## Crystals that contain nitrogen: longitudinal speed of sound, elastic constant C33, Poisson's ratio and phonon-limited resistivity at 300 K

The table below lists the calculated longitudinal speed of sound, elastic constant C33, Poisson's ratio and phonon-limited resistivity at 300 K of 8 crystals that contain nitrogen, obtained with PBEsol in the unnamed code.

| crystal | structure | longitudinal speed of sound (km/s) | C33 (GPa) | Poisson's ratio | resistivity from phonons at 300 K (μΩ cm) |
|---|---|---|---|---|---|
| Ti2SiN | R3m | 8.7 | 386 | 0.237 | 11 |
| HfNbV2N4 | P3m1 | 7.8 | 660 | 0.258 | 28 |
| TiTa2N | P4/nmm | 5.0 | 333 | 0.352 | 29 |
| Zr3HfN4 | P4/mmm | 7.4 | 597 | 0.248 | 12 |
| HfTi2C2N | P-3m1 | 8.0 | 523 | 0.201 | 15 |
| Nb2MoCN2 | P-6m2 | 8.4 | 755 | 0.249 | 31 |
| ZrHfN2 | P4/nmm | 6.8 | 607 | 0.250 | 12 |
| TiNbMo2N4 | P3m1 | 8.8 | 755 | 0.238 | 43 |

Of all entries, TiTa2N shows the highest Poisson's ratio (0.352), while HfTi2C2N shows the lowest (0.201). Longitudinal speed of sound and Poisson's ratio tend to move in opposite directions here, a higher longitudinal speed of sound mostly coming with a lower Poisson's ratio. TiNbMo2N4 runs against this trend. Its longitudinal speed of sound is higher than that of HfTi2C2N (8.8 km/s against 8.0 km/s), yet its Poisson's ratio is higher (0.238 against 0.201).